Here we consider 7 crystals that contain indium and report their formation energies, which were calculated at the RPA@r2SCAN level with VASP. Before these calculations, the crystal structures had been relaxed with r2SCAN. The mean atomic mass listed in the table follows from the formula alone and was not computed.

```
crystal	structure	formation energy (eV/atom)	mean atomic mass (u)
InSb	C2/m	0.11	118.3
InS	rock salt	-0.57	73.4
Hf3InN4	Pm-3m	-1.16	88.3
Sc3InO	Pm-3m	-1.53	53.1
HfInN2	P4/mmm	-0.63	80.3
AlInSe2	P4/mmm	-0.47	74.9
InSb	wurtzite	-0.16	118.3
```

Crystals with a higher mean atomic mass tend to have a higher formation energy as well. Among the departures from this tendency is Hf3InN4. Its mean atomic mass of 88.3 u exceeds the 73.4 u of InS, whereas its formation energy (−1.16 eV/atom) is lower than the −0.57 eV/atom found for InS.